## Reading a table of crystals that contain gallium: mean nearest-neighbour distance and band gap

The mean nearest-neighbour distance and band gap of 6 crystals that contain gallium appear in the table that follows. They come from calculations with PBE+D3(BJ), carried out in VASP 6.6.1.

```
crystal     structure  mean nearest-neighbour distance (Å)  band gap (eV)
Al2GaInSe6         Cm                                 2.45           0.52
GaInO2           P3m1                                 1.98           0.00
NbGaSe4          P2/m                                 2.56           0.00
GaAgSeS          Amm2                                 2.47           0.00
Ga3B3AsN5        P3m1                                 1.75           0.00
LiGaSe2         P-6m2                                 2.44           0.00
```

The mean nearest-neighbour distance is largest for NbGaSe4 (2.56 Å) and smallest for Ga3B3AsN5 (1.75 Å). No clear tendency links the band gaps to the mean nearest-neighbour distances of these crystals.